Below are the change in volume per atom, substitution energy and distance to the site's neighbours for 9 point defects in crystals that contain zinc, calculated with r2SCAN as implemented in VASP 6.6.1.

```
crystal     crystal structure                      defect  change in volume (%)  substitution energy (eV)  mean distance to neighbours (Å)
ZnCu                CsCl type  Li-doped, cell of 32 atoms                 -0.22                     0.018                           2.5399
ZnSnN2                    R3m   O-doped, cell of 28 atoms                  1.09                    -1.683                           2.1879
MgZn3O4                  P3m1   Y-doped, cell of 32 atoms                  3.76                    -0.257                           2.1260
ZnCd3Se2S2               P3m1  Mg-doped, cell of 32 atoms                  0.79                    -1.619                           2.5499
HfZn2             cubic Laves  In-doped, cell of 24 atoms                  2.22                     0.253                           2.6787
ZnSnP2                  I-42d  Bi-doped, cell of 32 atoms                  1.30                     1.530                           2.6862
ZnGaPS                    R3m  Se-doped, cell of 28 atoms                  1.04                     0.299                           2.4548
MgZn2O3                  P3m1   N-doped, cell of 24 atoms                  0.88                     5.892                           2.0017
ZnAg2SnS4                 I-4  Ge-doped, cell of 32 atoms                 -1.68                     0.146                           2.2433
```

The change in volume per atom is largest for Y-doped MgZn3O4, at 3.76 %, and smallest for Ge-doped ZnAg2SnS4, at -1.68 %. Sorting by change in volume per atom tells little about the distance to the site's neighbours here, as the two do not appear to be related. The defect energies are for neutral defects, with atoms exchanged with the pure elements.